The table below lists the Fermi velocity, net spin moment per atom and degree of spin polarisation near the Fermi level of 15 crystals that contain iron, as calculated with SCAN in VASP. Before these calculations, the crystal structures had been relaxed with a different method, PBE.

| crystal | mean Fermi velocity (×10⁵ m/s) | net moment per atom (μB) | degree of spin polarisation (%) |
|---|---|---|---|
| FeRhBiAs (P3m1) | 5.08 | 0.7 | 19.8 |
| FeSe (NiAs type) | 2.72 | 1.4 | 42.5 |
| MnFe2Co (P3m1) | 2.50 | 2.5 | 45.9 |
| Fe3Pt (Cu3Au type) | 3.08 | 2.3 | 78.5 |
| FeAgTeO (R3m) | 4.75 | 1.0 | 47.9 |
| MnFeCo2 (P4/mmm) | 3.97 | 2.3 | 51.2 |
| Fe2CoPd (P4/mmm) | 4.65 | 2.0 | 43.1 |
| FeAuSe2 (R3m) | 2.16 | 1.0 | 48.7 |
| MnFePt2 (P4/mmm) | 5.27 | 2.0 | 47.6 |
| FePd (R-3m) | 4.00 | 1.7 | 68.4 |
| FeAs (NiAs type) | 2.71 | 0.9 | 48.8 |
| MnFe2Co (Pmmm) | 2.93 | 2.3 | 13.8 |
| FeCo3 (Cu3Au type) | 4.89 | 2.0 | 58.4 |
| MgFeO2 (R-3m) | 2.00 | 1.0 | 100.0 |
| MnAl2Fe (P4/mmm) | 3.45 | 1.2 | 31.0 |

The Fermi velocity gives little indication of the degree of spin polarisation near the Fermi level here, since the two do not follow each other in any clear way. Among all entries, MnFePt2 shows the highest Fermi velocity and MgFeO2 the lowest Fermi velocity, with values of 5.27 ×10⁵ m/s and 2.00 ×10⁵ m/s respectively.